# Calculated change in volume per atom, distance to the site's neighbours and maximum atomic spin moment of point defects in crystals that contain oxygen

Listed: change in volume per atom, distance to the site's neighbours and maximum atomic spin moment of 18 point defects in crystals that contain oxygen, computed with r2SCAN in VASP.

```
crystal    crystal structure                      defect  change in volume (%)  mean distance to neighbours (Å)  max. spin moment of an atom (μB)
La2Si2O7              P2_1/m                      25% Bi                   3.5                            2.100                              0.27
SiO2                  P3_221  Al-doped, cell of 27 atoms                   3.6                            1.732                              0.22
CaCO3                   R-3c                      25% Cu                  −6.4                            2.138                              0.70
Ba2TaBiO6                R-3   W-doped, cell of 40 atoms                  −0.3                            1.987                              0.70
Sc2Ti2O7                C2/m                      25% Mg                  −0.7                            2.139                              0.15
Mg4Zn3O7                 R3m                      25% Ag                   5.2                            2.442                              0.37
CaO                rock salt                    12.5% Ge                  12.0                            2.655                              0.71
MgCr2O4               spinel                      25% Mn                   0.7                            2.027                              3.76
ZrO2                P4_2/nmc  Lu-doped, cell of 24 atoms                   1.0                            2.237                              0.06
ScAsO4              I4_1/amd                    16.7% Si                  −0.7                            1.628                              0.19
ZrTiPb2O6               I4mm   N-doped, cell of 30 atoms                   0.3                            2.071                              0.58
LaTiNO2           I2_12_12_1                      25% Cl                  14.6                            2.465                              0.47
TiZnO3                   R-3  Bi-doped, cell of 40 atoms                   3.0                            2.225                              0.15
Sc2Si2O7               Fd-3m  Cd-doped, cell of 44 atoms                   1.2                            2.138                              0.09
Ba2TaGaO6              Fm-3m  In-doped, cell of 40 atoms                  −0.9                            2.824                              0.47
ZrCrO3                  Pnma                     4.17% N                  −2.2                            2.082                              3.66
Ba2NbFeO6             P4/mmm                    8.33% Cl                  10.4                            2.623                              3.85
GeO2                  P3_121                    16.7% Ga                  −0.1                            1.837                              0.39
```

The maximum atomic spin moment and the distance to the site's neighbours appear unrelated here.